### Volume per atom and formation energy of crystals that contain titanium

For 10 crystals that contain titanium we calculated the volume per atom and formation energy with SevenNet-0, using SevenNet, and the results are collected in the following table.

| crystal | volume per atom (Å³) | formation energy (eV/atom) |
|---|---|---|
| BaHfTi2O6 (I-42m) | 12.097 | -2.944 |
| Ti2IrRuO8 (Cmm2) | 10.959 | -1.937 |
| ScTiN2 (P4/mmm) | 10.455 | -1.868 |
| Zr2HfTi3N6 (P3m1) | 10.863 | -1.731 |
| TiNb2Mn3P6 (P-31m) | 14.789 | -0.786 |
| Hf2TiTaSi4 (Pm) | 16.197 | -0.757 |
| ZrTi2MoSi8 (C222) | 14.638 | -0.578 |
| TiSiGe (P2/c) | 15.177 | -0.509 |
| TiSiGe (Fdd2) | 15.143 | -0.507 |
| TiNbRhMo (F-43m) | 15.917 | -0.439 |

On the whole, the formation energy goes up with the volume per atom: where the volume per atom is larger, the formation energy tends to be higher too. The tendency does not hold everywhere. Compare Hf2TiTaSi4 and TiSiGe (Fdd2): the volume per atom is 16.197 Å³ for Hf2TiTaSi4 and 15.143 Å³ for TiSiGe (Fdd2), while the formation energy is -0.757 eV/atom for Hf2TiTaSi4 and -0.507 eV/atom for TiSiGe (Fdd2), so the formation energy of Hf2TiTaSi4 is lower. A similar exception appears for BaHfTi2O6 and ScTiN2. Here the volume per atom of BaHfTi2O6 is larger, 12.097 Å³ against 10.455 Å³ for ScTiN2, but the formation energy of BaHfTi2O6 is lower: -2.944 eV/atom compared with -1.868 eV/atom. If we split the table, the 4 crystals that contain silicon come to a mean volume per atom of 15.289 Å³, compared with 12.513 Å³ for the others. Of the crystals in the table, Hf2TiTaSi4 has the largest volume per atom, at 16.197 Å³, and ScTiN2 has the smallest volume per atom, at 10.455 Å³.